We look at 14 crystals that contain selenium. Their band gaps were calculated with PBE+D2. The code was Quantum ESPRESSO. Before these calculations, the structures had been relaxed with PBEsol. The mean atomic mass does not depend on the method. It follows from the formula. With PBE+D2, calculated band gaps are usually too small compared with measurement.

| crystal | structure | band gap (eV) | mean atomic mass (u) |
|---|---|---|---|
| Sn2SeS | P4/mmm | 0.00 | 87.11 |
| Mg6TeSeO12 | R-3 | 2.66 | 27.22 |
| Zn6Te2SeS3 | Pmm2 | 1.19 | 68.55 |
| Mg2Cd2TeSeS2 | Pm | 0.94 | 68.02 |
| CaMn2Se3 | P-3m1 | 0.00 | 64.48 |
| SnSe | rock salt | 0.00 | 98.84 |
| Zn4SeS3 | P3m1 | 1.70 | 54.58 |
| Cd6Te2SeS3 | Pmm2 | 0.56 | 92.07 |
| MgZn5Se6 | Pmm2 | 1.50 | 68.75 |
| Al2GaInSe6 | P-3m1 | 0.00 | 71.23 |
| MgZnSe2 | R3m | 1.68 | 61.91 |
| CuSe | P6_3/mmc | 0.00 | 71.26 |
| Cd4TeSeS2 | Pm | 0.25 | 90.04 |
| VCu3Se4 | P-43m | 0.85 | 69.68 |

Crystals with a larger band gap mostly have a lower mean atomic mass. Cd6Te2SeS3 and CaMn2Se3 are one exception. The band gap of Cd6Te2SeS3 is larger (0.56 eV against 0.00 eV). But its mean atomic mass is higher (92.07 u against 64.48 u). Consider the 4 crystals that contain magnesium. On average their band gap is 1.70 eV. The remaining crystals average 0.46 eV.